## Minimum optical phonon frequency, transverse speed of sound, maximum zone-centre phonon frequency without LO shift and bulk modulus of crystals of three elements from calculation

The table below gives the minimum optical phonon frequency, transverse speed of sound, maximum zone-centre phonon frequency without LO shift and bulk modulus for 8 crystals of three elements. All values were obtained from PET-OMat-S calculations carried out in UPET.

\begin{tabular}{lrrrrr}
\hline
crystal & structure & min. optical phonon at Γ (cm⁻¹) & transverse speed of sound (km/s) & max. phonon at Γ, no LO shift (cm⁻¹) & bulk modulus (GPa) \\
\hline
In2NiAg & Heusler & 79 & 1.308 & 131 & 80.22 \\
Ti2HgSn & Pmmm & 66 & 1.988 & 223 & 100.72 \\
NiCu2Ag & P4/mmm & 122 & 2.241 & 232 & 141.95 \\
TiCrSb2 & P-3m1 & 131 & 2.477 & 238 & 77.14 \\
HfTa3Si2 & Fmm2 & 105 & 2.859 & 398 & 187.11 \\
TaNb4P5 & Amm2 & 69 & 4.042 & 379 & 188.29 \\
MnFeB & Ima2 & 189 & 4.164 & 584 & 166.20 \\
YAlN2 & P-3m1 & 77 & 4.321 & 655 & 177.54 \\
\hline
\end{tabular}

Values of the transverse speed of sound span the interval between 1.308 km/s, found for In2NiAg, and 4.321 km/s, found for YAlN2. The maximum zone-centre phonon frequency without LO shift and the transverse speed of sound are positively correlated: where the maximum zone-centre phonon frequency without LO shift is higher, the transverse speed of sound is usually higher too. Comparing HfTa3Si2 and TaNb4P5 shows a deviation from this behaviour, since HfTa3Si2 combines a higher maximum zone-centre phonon frequency without LO shift (398 cm⁻¹ against 379 cm⁻¹) with a transverse speed of sound that is lower (2.859 km/s against 4.042 km/s).